Lead-doped crystals: distance to the site's neighbours and change in volume per atom

The following table holds calculated distance to the site's neighbours and change in volume per atom for 12 lead-doped crystals. We run all calculations with r2SCAN in the unnamed plane-wave code.

```json
[
  {"crystal": "NiO", "crystal structure": "R-3m", "defect": "Pb-doped, cell of 28 atoms", "mean distance to neighbours (Å)": 2.3709, "change in volume (%)": 6.239},
  {"crystal": "Co2NiS4", "crystal structure": "I4_1/amd", "defect": "Pb-doped, cell of 28 atoms", "mean distance to neighbours (Å)": 2.5914, "change in volume (%)": 6.115},
  {"crystal": "SiO2", "crystal structure": "P3_221", "defect": "Pb-doped, cell of 27 atoms", "mean distance to neighbours (Å)": 2.0259, "change in volume (%)": 5.099},
  {"crystal": "GaAlN2", "crystal structure": "P3m1", "defect": "Pb-doped, cell of 32 atoms", "mean distance to neighbours (Å)": 2.2206, "change in volume (%)": 3.733},
  {"crystal": "GaAgTe2", "crystal structure": "I-42d", "defect": "Pb-doped, cell of 32 atoms", "mean distance to neighbours (Å)": 2.9822, "change in volume (%)": 2.692},
  {"crystal": "NiPdSiGe", "crystal structure": "Pm", "defect": "Pb-doped, cell of 32 atoms", "mean distance to neighbours (Å)": 2.7548, "change in volume (%)": 2.542},
  {"crystal": "GaP", "crystal structure": "wurtzite", "defect": "Pb-doped, cell of 36 atoms", "mean distance to neighbours (Å)": 2.6454, "change in volume (%)": 2.513},
  {"crystal": "Ga2InAs3", "crystal structure": "Cm", "defect": "Pb-doped, +0.8% biaxial strain in the (10-10) plane, cell of 24 atoms", "mean distance to neighbours (Å)": 2.7290, "change in volume (%)": 2.403},
  {"crystal": "AlIn5As6", "crystal structure": "Cm", "defect": "Pb-doped, cell of 24 atoms", "mean distance to neighbours (Å)": 2.7613, "change in volume (%)": 2.115},
  {"crystal": "InSb", "crystal structure": "zinc blende", "defect": "Pb-doped, cell of 32 atoms", "mean distance to neighbours (Å)": 2.9491, "change in volume (%)": 1.756},
  {"crystal": "InP", "crystal structure": "zinc blende", "defect": "Pb-doped, cell of 54 atoms", "mean distance to neighbours (Å)": 2.6857, "change in volume (%)": 0.987},
  {"crystal": "NaCu2", "crystal structure": "cubic Laves", "defect": "Pb-doped, cell of 24 atoms", "mean distance to neighbours (Å)": 2.9953, "change in volume (%)": 0.434}
]
```

Crystals with a larger change in volume per atom mostly have a smaller distance to the site's neighbours. Compare Pb-doped GaAgTe2 with Pb-doped InP: Pb-doped GaAgTe2 has the larger change in volume per atom, 2.692 % against 0.987 %, while its distance to the site's neighbours of 2.9822 Å is larger than the 2.6857 Å of Pb-doped InP. At the top of the range for distance to the site's neighbours stands Pb-doped NaCu2 with 2.9953 Å. At the bottom stands Pb-doped SiO2 with 2.0259 Å.